Calculated values of substitution energy, change in volume per atom and distance to the site's neighbours for 8 point defects in crystals that contain magnesium are given below. All runs used MACE-MPA-0 in MACE.

```
crystal    crystal structure                                                               defect  substitution energy (eV)  change in volume (%)  mean distance to neighbours (Å)
MgAl2Cu                 Cmcm                                           Co-doped, cell of 32 atoms                    -0.573                  -0.7                           2.5341
Mg5Al3                  Amm2                                           Zn-doped, cell of 64 atoms                    -0.093                  -0.1                           3.0433
LiMg2Pt                 R-3m    In-doped, +2% biaxial strain in the (111) plane, cell of 32 atoms                     0.508                   0.6                           2.8922
MgTe                wurtzite                                           Hg-doped, cell of 36 atoms                     1.480                   0.7                           2.8896
MgZnSe2                 P3m1  P-doped, −0.8% biaxial strain in the (0001) plane, cell of 36 atoms                     1.508                   0.0                           2.3649
Mg2SeS                   R3m                                           Sb-doped, cell of 28 atoms                     3.521                   1.8                           2.8388
MgTiAl2O6              P-3m1                                           Cu-doped, cell of 40 atoms                     4.823                  -1.8                           2.0619
Mg3Al2O6                 R3m                                           Sb-doped, cell of 44 atoms                     5.554                   2.2                           2.2580
```

In most cases, a crystal with a larger distance to the site's neighbours showed a lower substitution energy. One case ran the other way: In-doped LiMg2Pt, with the larger distance to the site's neighbours (2.8922 Å against 2.5341 Å for Co-doped MgAl2Cu), had a substitution energy of 0.508 eV, higher than the -0.573 eV of Co-doped MgAl2Cu.

The defect energies were calculated for neutral defects, with atoms exchanged with the pure elements.